# Crystals of space group P-6m2 and their calculated density, mean nearest-neighbour distance and shear modulus

For 10 crystals of space group P-6m2, the table reports density, mean nearest-neighbour distance and shear modulus as obtained from calculations with MACE-MPA-0. These calculations were carried out in MACE. The column of mean atomic masses is derived from the formulas, not from the calculations.

| crystal | density (g/cm³) | mean atomic mass (u) | mean nearest-neighbour distance (Å) | shear modulus (GPa) |
|---|---|---|---|---|
| Ca3BiAs2P | 3.4 | 72.9 | 2.7984 | 11 |
| MnAlIn2O6 | 5.8 | 40.8 | 1.9819 | 67 |
| Mn2CdTe3 | 6.4 | 100.8 | 2.9257 | 12 |
| Zr4GaIn | 7.2 | 91.6 | 2.8992 | 47 |
| NdMn6SiGe5 | 7.5 | 66.5 | 2.5556 | 79 |
| HfNb5N6 | 9.2 | 60.6 | 2.2227 | 181 |
| CoRh | 10.4 | 80.9 | 2.5335 | 114 |
| Ta3Mn3Sn2 | 11.4 | 118.1 | 2.8108 | 34 |
| ZrTa8AlC6 | 13.0 | 102.4 | 2.2919 | 91 |
| TaPt4Ge | 17.7 | 172.3 | 2.6223 | 19 |

In most cases, a higher shear modulus goes with a smaller mean nearest-neighbour distance. A counterexample is found in CoRh and MnAlIn2O6. With 114 GPa against 67 GPa, CoRh has the higher shear modulus. With 2.5335 Å against 1.9819 Å, its mean nearest-neighbour distance is still larger than that of MnAlIn2O6. The shear modulus ranges from 11 GPa for Ca3BiAs2P to 181 GPa for HfNb5N6.